The table lists the electron affinity and minimum direct gap of 15 films with (001) faces, calculated with PBE0@PBE in GPAW 26.7.0. All structures had previously been relaxed with PBEsol.

| crystal | crystal structure | film | electron affinity (eV) | minimum direct gap (eV) |
|---|---|---|---|---|
| LaNbO4(001) | I4_1/a | 11.5 Å | 1.768 | 6.7 |
| YNbO4(001) | P2/c | 7.9 Å | 2.450 | 6.4 |
| Al2O3(001) | C2/m | 21.9 Å | 2.967 | 5.4 |
| RbSO2F(001) | P2_1/m | 20.4 Å | 1.298 | 6.5 |
| TaAlO4(001) | C2/m | 6.2 Å | 1.510 | 7.0 |
| RbCl(001) | rock salt | 13.1 Å | 0.652 | 6.8 |
| SrF2(001) | Pnma | 11.1 Å | 0.624 | 8.9 |
| GeO2(001) | P4_12_12 | 9.0 Å | 5.076 | 4.8 |
| HfSO(001) | P2_13 | 8.4 Å | 2.100 | 4.2 |
| SnO2(001) | rutile | 6.4 Å | 5.522 | 3.2 |
| CsBSe3(001) | P2_1/c | 5.9 Å | 2.203 | 3.4 |
| SiGeO4(001) | P2_1/c | 9.3 Å | 3.662 | 5.3 |
| TaNO(001) | P2_1/c | 5.1 Å | 4.079 | 4.0 |
| BiS2(001) | C2/m | 22.0 Å | 3.287 | 2.5 |
| MgTa2O6(001) | P4_2/mnm | 18.4 Å | 3.739 | 5.4 |

At 8.9 eV, the minimum direct gap of SrF2(001) is the largest in the set. The minimum direct gap of BiS2(001), 2.5 eV, is the smallest. Ranked by minimum direct gap, the crystals largely fall in the reverse order in electron affinity, but the match is not exact. The tendency does not hold for MgTa2O6(001) and CsBSe3(001). Although MgTa2O6(001) has a larger minimum direct gap (5.4 eV against 3.4 eV), its electron affinity is larger (3.739 eV against 2.203 eV).